# Results for crystals that contain copper: density of states near the Fermi level, formation energy and density

This table collects 9 crystals that contain copper. Their density of states near the Fermi level, formation energy and density were calculated with the unnamed plane-wave code at the r2SCAN+rVV10 level. No calculation was needed for the mean atomic mass, because it is set by the formula of each crystal.

```
crystal,structure,mean atomic mass (u),DOS within 0.2 eV of the Fermi level (states/eV per atom),formation energy (eV/atom),density (g/cm³)
Al3CoNiCu,Amm2,44,0.46,-0.2907,5.94
In3Ni2Cu,Cmmm,88,0.42,-0.1825,8.48
NiCu2Sb,Heusler,77,0.33,0.1755,9.33
NiCu7,Fm-3m,63,0.32,0.0058,9.39
Al3NiCuPt,Amm2,66,0.30,-0.5150,8.33
Cu3SbTe4,I-42m,103,0.29,-0.0626,6.22
Cu3Ge,P6_3/mmc,66,0.27,0.0059,8.94
CuGeAsTe,R3m,85,0.26,-0.0367,5.81
InCuCl2F2,P4mm,48,0.20,-1.5446,4.89
```

There is a general trend in the table for the density to be higher where the formation energy is higher. One exception is CuGeAsTe. Its formation energy is higher than that of Al3NiCuPt (-0.0367 eV/atom against -0.5150 eV/atom), yet its density is lower (5.81 g/cm³ against 8.33 g/cm³). The highest formation energy in this set belongs to NiCu2Sb (0.1755 eV/atom). The lowest belongs to InCuCl2F2 (-1.5446 eV/atom).